The densities of states near the Fermi level of 9 crystals of space group R-3m are listed below. They were computed with FLEUR, using PBE. The mean atomic mass depends only on the formula, not on the calculations.

| crystal | mean atomic mass (u) | DOS within 0.2 eV of the Fermi level (states/eV per atom) |
|---|---|---|
| TiMn2B6 | 24.7 | 0.433 |
| ZrVC2 | 41.5 | 0.459 |
| ZrNbC2 | 52.0 | 0.321 |
| Zr3Hf2N5 | 70.1 | 0.326 |
| ZrTaC2 | 74.0 | 0.288 |
| Zr2Hf3N5 | 78.8 | 0.332 |
| ZnSnTe2 | 109.8 | 0.314 |
| InCd2Ag4Sn | 111.2 | 0.297 |
| AlPb | 117.1 | 0.478 |

Knowing the density of states near the Fermi level of a crystal here says little about its mean atomic mass. At the top of the range in density of states near the Fermi level stands AlPb, with 0.478 states/eV per atom. At the bottom stands ZrTaC2, with 0.288 states/eV per atom.